Computed effective electron mass and band gap of crystals that contain sulfur

In VASP 6.6.1, we ran r2SCAN+rVV10 calculations on 13 crystals that contain sulfur. The table holds the resulting effective electron mass and band gap. For the structure relaxation, PBEsol was used, which is not the method behind the values shown here. You do not need a calculation for the mean atomic mass: it is determined by the formula alone.

| crystal | structure | electron mass (mₑ) | mean atomic mass (u) | band gap (eV) |
|---|---|---|---|---|
| In2S3 | Cc | 0.220 | 65 | 2.1 |
| Cd5PbSe4S2 | Cm | 0.227 | 96 | 1.1 |
| KAsS2 | R-3m | 0.237 | 45 | 1.3 |
| Ga2S3 | Cc | 0.263 | 47 | 2.3 |
| Ca2Zn2SO3 | Pmm2 | 0.324 | 36 | 1.8 |
| K2BaS2 | P-3m1 | 0.357 | 56 | 3.1 |
| Li8SeS3 | Pm-3m | 0.388 | 19 | 3.5 |
| AuAsP2S7 | C2 | 0.483 | 51 | 1.1 |
| Y2Tl2S3O | Pm | 0.631 | 87 | 1.6 |
| CsCSN | Pnma | 0.863 | 48 | 4.6 |
| Mn2TeS | Cm | 1.282 | 67 | 0.5 |
| K2LiVS4 | Fddd | 1.659 | 33 | 1.8 |
| SICl | R-3 | 2.140 | 65 | 1.5 |

No clear connection between the band gap and the effective electron mass can be seen in this table.

The calculations say nothing about whether each of these crystals can be made. Some of them have so far existed only on paper.